On the elastic constant C11, lattice parameter a and elastic constant C12 of crystals with the Heusler structure

The table lists elastic constant C11, lattice parameter a and elastic constant C12 for 9 crystals with the Heusler structure, calculated with PET-OMat-S in UPET.

| crystal | C11 (GPa) | a (Å) | C12 (GPa) |
|---|---|---|---|
| VFe2Si | 216 | 5.63 | 249.23 |
| MnRh2Si | 207 | 5.98 | 200.90 |
| GaFeCo2 | 252 | 5.72 | 162.47 |
| NbAlRu2 | 382 | 6.20 | 145.51 |
| MnCo2Sb | 203 | 6.01 | 125.58 |
| MgZnNi2 | 115 | 5.90 | 116.61 |
| Al2CuAg | 84 | 6.21 | 107.27 |
| Cu2AgSn | 101 | 6.37 | 95.98 |
| Li2AgBi | 28 | 6.75 | 37.01 |

Where the elastic constant C12 is higher, the lattice parameter a is usually smaller. Compared with MgZnNi2, NbAlRu2 has a higher elastic constant C12 (145.51 GPa, 116.61 GPa) and still a larger lattice parameter a (6.20 Å, 5.90 Å). The 3 crystals that contain silver have a mean elastic constant C12 of 80.09 GPa, the others one of 166.72 GPa. The elastic constant C12 spans from 37.01 GPa for Li2AgBi to 249.23 GPa for VFe2Si.